Calculated formation energy, net spin moment per atom and band gap for crystals of space group I4_1/amd

The table lists formation energy, net spin moment per atom and band gap for 10 crystals of space group I4_1/amd, calculated with PBE in GPAW. Unlike the other columns, the mean atomic mass comes from the formula and was not calculated.

| crystal | formation energy (eV/atom) | net moment per atom (μB) | band gap (eV) | mean atomic mass (u) |
|---|---|---|---|---|
| CaMnSe2 | -1.14 | 0.00 | 0.88 | 63 |
| CoCu | 0.16 | 0.83 | 0.00 | 61 |
| CeVO4 | -2.93 | 0.17 | 0.00 | 43 |
| CaMnS2 | -1.28 | 0.00 | 0.90 | 40 |
| MnZnO2 | -1.21 | 1.24 | 0.00 | 38 |
| MnCoO2 | -0.86 | 1.70 | 0.00 | 36 |
| MnCrO2 | -1.10 | 2.12 | 0.00 | 35 |
| ZnCr2O4 | -1.86 | 0.00 | 1.35 | 33 |
| CaMnO2 | -2.03 | 0.00 | 1.31 | 32 |
| MgCr2O4 | -2.22 | 0.00 | 1.52 | 27 |

There is a tendency for the band gap to be smaller in crystals whose net spin moment per atom is larger. Of the crystals in the table, 3 contain calcium. Their mean band gap is 1.03 eV, and that of the others is 0.41 eV. The band gap drops steadily along CaMnO2 1.31 eV, CaMnS2 0.90 eV, CaMnSe2 0.88 eV, where a single element is replaced by the next one down its group.